The table covers 7 films that contain selenium. For each one it lists the mean nearest-neighbour distance and electron affinity, as calculated in CP2K with PBE+D4.

```
crystal            crystal structure                     film  mean nearest-neighbour distance (Å)  electron affinity (eV)
Bi2SeO2(101)                  I4/mmm                   11.2 Å                               2.3810                    3.27
Li4SeS(11-20)                   R-3m                    8.3 Å                               2.4313                    2.06
Li2In2SeS3(11-20)                  –   8 Å, Se at the surface                               2.4772                    4.07
Cd2HgSeS2(11-20)                P3m1                    8.4 Å                               2.5296                    4.43
Cd3Se2S(110)                       –   13 Å, S at the surface                               2.5777                    4.67
CdSe(10-10)                 wurtzite                    7.5 Å                               2.6071                    4.27
Cd3TeSe2(110)                      –  13 Å, Te at the surface                               2.6563                    4.31
```

A larger mean nearest-neighbour distance usually goes with a larger electron affinity in this table. This is a tendency, and it has exceptions. The tendency does not hold everywhere. Take CdSe(10-10) and Cd2HgSeS2(11-20): CdSe(10-10) has the larger mean nearest-neighbour distance, 2.6071 Å against 2.5296 Å, but its electron affinity of 4.27 eV is smaller than the 4.43 eV of Cd2HgSeS2(11-20). If we sort the table by electron affinity, Cd3Se2S(110) comes out on top with 4.67 eV and Li4SeS(11-20) at the bottom with 2.06 eV.